On the band gaps of crystals that contain antimony

For 8 crystals that contain antimony, band gaps were calculated with TPSS in VASP and are tabulated below. Structures were relaxed beforehand with PBEsol. The mean atomic mass is not a calculated result but follows from the formula.

```
crystal       structure  mean atomic mass (u)  band gap (eV)
Ga2InSb3           P3m1                   103           0.00
Al2In4Sb3As3       P3m1                    92           0.00
GaIn2Sb2P          Imm2                    96           0.00
GaIn2BSb4            Pm                   100           0.00
AlInSbP            Pmm2                    74           0.42
Al2GaSb2As        I-4m2                    74           0.53
Al3Ga2InSb6          Pm                    89           0.79
NbSbO4           P2_1/c                    46           2.10
```

Broadly, a crystal with a higher mean atomic mass has a smaller band gap. Compared with AlInSbP, Al3Ga2InSb6 has a higher mean atomic mass (89 u, 74 u) and still a larger band gap (0.79 eV, 0.42 eV). Some of these crystals exist only on paper, and calculations of this kind do not show which can be made.